Results for crystals of space group R3 that contain oxygen: band gaps

Calculations with PW91 in VASP 6.6.1 give the band gaps of 10 crystals of space group R3 that contain oxygen, collected in the table. Prior relaxation of the structures used PBE. Mean atomic masses follow from the composition and are not outputs of the calculations.

| crystal | band gap (eV) | mean atomic mass (u) |
|---|---|---|
| Y3ScO6 | 4.592 | 40.77 |
| La3ScO6 | 4.019 | 55.77 |
| Sc3GaO6 | 4.239 | 30.06 |
| GaIn3O6 | 1.172 | 51.02 |
| LaY2ScO6 | 4.310 | 45.77 |
| La2YScO6 | 4.366 | 50.77 |
| Al3GaO6 | 4.599 | 24.67 |
| Na2Nb2S3O3 | 1.116 | 37.60 |
| Zn2GeSnO6 | 1.653 | 41.81 |
| Li2TaAsO6 | 2.696 | 36.57 |

The band gap spans from 1.116 eV for Na2Nb2S3O3 to 4.599 eV for Al3GaO6. The band gap and the mean atomic mass show no clear relation in this table. A mean band gap of 4.305 eV is found for the 5 crystals that contain scandium, against 2.247 eV for all others.